Effective hole mass, effective electron mass and minimum direct gap of crystals that contain oxygen

For 10 crystals that contain oxygen, the effective hole mass, effective electron mass and minimum direct gap listed here come from calculations with PBE, carried out in VASP. The mean atomic mass shown alongside follows from the formula alone and is not a calculated result.

```
crystal     structure  hole mass (mₑ)  mean atomic mass (u)  electron mass (mₑ)  minimum direct gap (eV)
MgWO4        I4_1/amd            3.32                  45.4               1.832                     4.50
BaCaHf2O6        P4mm            1.77                  63.0               0.564                     3.82
Y4ZrHfO10        Amm2            1.68                  49.1               0.528                     4.46
TiGeSn2O8        Cmm2            1.61                  40.5               0.895                     1.86
ScBiO3         I4/mcm            0.91                  60.4               0.314                     1.27
Zn2GaIn3O8         Cm            0.82                  48.1               0.153                     0.80
Zr2HfPb3O9       Amm2            0.62                  75.1               0.352                     2.90
ZrTi2Pb3O9      P-3m1            0.52                  63.5               0.690                     2.25
LiAuO            Fddd            0.36                  73.3               1.271                     0.74
Zn3CdO4            Pm            0.23                  46.6               0.077                     0.31
```

In most cases, the crystals with the larger effective hole mass are also the ones with the larger minimum direct gap. TiGeSn2O8 and Zr2HfPb3O9 go against the tendency: TiGeSn2O8 has the larger effective hole mass of the two (1.61 mₑ against 0.62 mₑ), while its minimum direct gap is smaller (1.86 eV against 2.90 eV). Zn3CdO4 has the smallest minimum direct gap in the table (0.31 eV), and MgWO4 the largest (4.50 eV). The 3 crystals in the table that contain hafnium have a mean minimum direct gap of 3.73 eV, compared with 1.68 eV for the rest. Calculations of this kind cannot tell whether all of these crystals can actually be made, and some of them exist only on paper.